# Crystals of space group I4/mmm: calculated volume per atom, Young's modulus, bulk modulus and effective electron mass

Calculations with PBEsol in VASP give the volume per atom, Young's modulus, bulk modulus and effective electron mass listed below for 6 crystals of space group I4/mmm.

| crystal | volume per atom (Å³) | Young's modulus (GPa) | bulk modulus (GPa) | electron mass (mₑ) |
|---|---|---|---|---|
| Sr2Mg3As2O2 | 18.5 | 118 | 65.30 | 0.3 |
| CsAuI3 | 39.6 | 16 | 15.01 | 0.2 |
| Cs2NiO2 | 25.4 | 27 | 25.85 | 3.9 |
| K2Na2Br2O | 27.7 | 25 | 19.37 | 0.4 |
| Zn3Br4F2 | 24.0 | 40 | 38.62 | 0.3 |
| Ag3IBr2 | 24.2 | 33 | 49.99 | 0.2 |

The bulk modulus ranges from 15.01 GPa for CsAuI3 to 65.30 GPa for Sr2Mg3As2O2. The table shows a tendency for the volume per atom to be smaller in crystals whose bulk modulus is higher. An exception is found in Ag3IBr2 and Zn3Br4F2: although the bulk modulus of Ag3IBr2 is higher (49.99 GPa against 38.62 GPa), its volume per atom is larger than that of Zn3Br4F2 (24.2 Å³ against 24.0 Å³).